**Net spin moment per atom and lattice parameter a for crystals of space group I-43m: calculated values**

Here we have 17 crystals of space group I-43m. Their net spin moment per atom and lattice parameter a were computed with PBE, using VASP 6.6.1.

```
crystal        net moment per atom (μB)   a (Å)
Ca3Mn4Si4                         0.676   7.356
Sr3Al4Co4                         0.084   7.598
Sr3Al4Fe4                         0.581   7.771
Ba3Co4Sn4                         0.004   8.085
Mn24AlCo4                         0.000   8.606
Al8Fe3Co2                         0.439   8.792
Mn6Zn3Ni4                         1.776   8.837
HfTi4Fe24                         1.555   8.936
MgAl12Co16                        0.629   8.967
Fe12Re12W5                        0.706   9.311
Mn16Al12Hg                        1.607   9.420
TiMn4Ru12Re12                     0.000   9.505
Mg4Mn12Ga12Cd                     1.266   9.637
Cd2Ni3Si3P6                       0.000   9.789
Cd2Ni3Si3As6                      0.000  10.181
La6Co6As17                        0.000  10.650
La6Mn6Si17                        0.616  10.669
```

Taking the 6 crystals that contain cobalt on their own gives a mean net spin moment per atom of 0.193 μB, against 0.798 μB for the others. The net spin moment per atom and the lattice parameter a appear to vary independently across this table.